Below you'll find band gaps of 12 crystals of space group R32 that contain oxygen, as calculated with PBE in Quantum ESPRESSO. Before these runs, all structures were relaxed with PBEsol. The column for mean atomic mass doesn't depend on the calculations at all, only on the formula. With PBE, calculated band gaps usually come out below the measured ones.

<table>
<tr><th>crystal</th><th>mean atomic mass (u)</th><th>band gap (eV)</th></tr>
<tr><td>CoSnO3</td><td>45.13</td><td>0.000</td></tr>
<tr><td>NaLiMo2O6</td><td>31.78</td><td>0.000</td></tr>
<tr><td>Y2SnPbO6</td><td>59.97</td><td>1.173</td></tr>
<tr><td>Y2ZrPbO6</td><td>57.22</td><td>1.989</td></tr>
<tr><td>KLiTa2O6</td><td>50.39</td><td>2.636</td></tr>
<tr><td>ScInO3</td><td>41.55</td><td>2.964</td></tr>
<tr><td>Lu2YScO6</td><td>57.98</td><td>3.595</td></tr>
<tr><td>ScGaO3</td><td>32.54</td><td>3.960</td></tr>
<tr><td>CaHfAl2O6</td><td>36.85</td><td>3.964</td></tr>
<tr><td>ScAlO3</td><td>23.99</td><td>4.443</td></tr>
<tr><td>MgHfO3</td><td>50.16</td><td>4.900</td></tr>
<tr><td>LaLuAl2O6</td><td>46.38</td><td>4.988</td></tr>
</table>

In this table, band gap and mean atomic mass don't appear to be related in any clear way. Each heavier member of the group gives a smaller value of band gap: ScAlO3 4.443 eV, ScGaO3 3.960 eV, ScInO3 2.964 eV. Mean band gap: 4.465 eV for the 3 crystals that contain aluminium, 2.357 eV for all the others.